## Computed mean nearest-neighbour distance, minimum optical phonon frequency and maximum zone-centre phonon frequency without LO shift of crystals of space group P4/mmm

For 14 crystals of space group P4/mmm, mean nearest-neighbour distance, minimum optical phonon frequency and maximum zone-centre phonon frequency without LO shift were calculated with PBEsol in CP2K 2026.2 and are tabulated below.

```
crystal     mean nearest-neighbour distance (Å)  min. optical phonon at Γ (cm⁻¹)  max. phonon at Γ, no LO shift (cm⁻¹)
InSb                                      3.071                               29                                   122
CdSnS2                                    2.812                               58                                   190
GeSnS2                                    2.806                             -150                                   177
TiAl6W                                    2.691                              132                                   370
HfNbCr2Mo4                                2.684                              119                                   282
IrRu                                      2.683                              156                                   182
ScAlAs2                                   2.678                              -47                                   267
FePt                                      2.668                              169                                   244
AgRu                                      2.628                              129                                   215
MnAl                                      2.602                              288                                   340
TaCo2Rh                                   2.596                              140                                   262
ScAlP2                                    2.578                               71                                   346
CoRuSi2                                   2.438                              130                                   470
CoPtSi4                                   2.351                              142                                   423
```

Extremes of mean nearest-neighbour distance: InSb at 3.071 Å and CoPtSi4 at 2.351 Å. A higher maximum zone-centre phonon frequency without LO shift tends to go with a smaller mean nearest-neighbour distance. Compared with AgRu, TiAl6W has a higher maximum zone-centre phonon frequency without LO shift, 370 cm⁻¹ against 215 cm⁻¹, but a larger mean nearest-neighbour distance, 2.691 Å against 2.628 Å.

In the phonon table, a negative frequency stands for an imaginary one, which shows that the structure is not stable in this form.